Each row of the table belongs to one of 12 point defects in crystals that contain indium and shows its maximum shift of a host atom, outward shift of the neighbours and maximum gap near the Fermi level, as VASP calculates them with rev-vdW-DF2.

| crystal | crystal structure | defect | max. shift of a host atom (Å) | mean outward shift of neighbours (Å) | max. gap near the Fermi level (eV) |
|---|---|---|---|---|---|
| Ga2In2Se3S | P3m1 | Se-on-S antisite, cell of 32 atoms | 0.04 | 0.031 | 0.48 |
| ZnIn2S4 | R3m | In-on-Zn antisite, cell of 28 atoms | 0.14 | 0.107 | 0.70 |
| GaInS2 | P6_3mc | In-on-Ga antisite, cell of 32 atoms | 0.20 | 0.137 | 0.90 |
| In2SeS | P-3m1 | In-on-S antisite, cell of 32 atoms | 0.22 | 0.000 | 0.42 |
| InSe | P6_3/mmc | Se vacancy, cell of 31 atoms | 0.26 | −0.253 | 0.34 |
| GaInSe2 | P3m1 | Se vacancy (site 2 of 4), cell of 31 atoms | 0.27 | −0.265 | 0.38 |
| YInGe2Te5 | P3m1 | Ge vacancy (site 1 of 2), cell of 35 atoms | 0.29 | 0.024 | 0.23 |
| Ga7InTe3Se5 | P3m1 | Te vacancy (site 3 of 3), cell of 47 atoms | 0.45 | −0.423 | 0.32 |
| GaIn3Se2S2 | R3m | S-on-Ga antisite, +2.4% biaxial strain in the (0001) plane, cell of 32 atoms | 0.53 | 0.166 | 0.27 |
| MgIn2Se4 | R-3m | Se vacancy (3-fold site), cell of 27 atoms | 0.96 | −0.025 | 0.37 |
| In2TeSe | Pmn2_1 | In vacancy (site 1 of 4), cell of 31 atoms | 1.67 | −0.372 | 0.33 |
| GaIn3Se4 | P3m1 | In vacancy (site 2 of 3), cell of 31 atoms | 1.69 | −0.401 | 0.36 |

The maximum gap near the Fermi level ranges from 0.23 eV for the Ge vacancy in YInGe2Te5 to 0.90 eV for the In-on-Ga antisite in GaInS2. In most cases, a crystal with a larger maximum gap near the Fermi level shows a smaller maximum shift of a host atom. Compare the In vacancy in GaIn3Se4 with the Ge vacancy in YInGe2Te5: the maximum gap near the Fermi level is 0.36 eV for the In vacancy in GaIn3Se4 and 0.23 eV for the Ge vacancy in YInGe2Te5, while the maximum shift of a host atom is 1.69 Å and 0.29 Å. So the crystal with the larger maximum gap near the Fermi level here has the larger maximum shift of a host atom.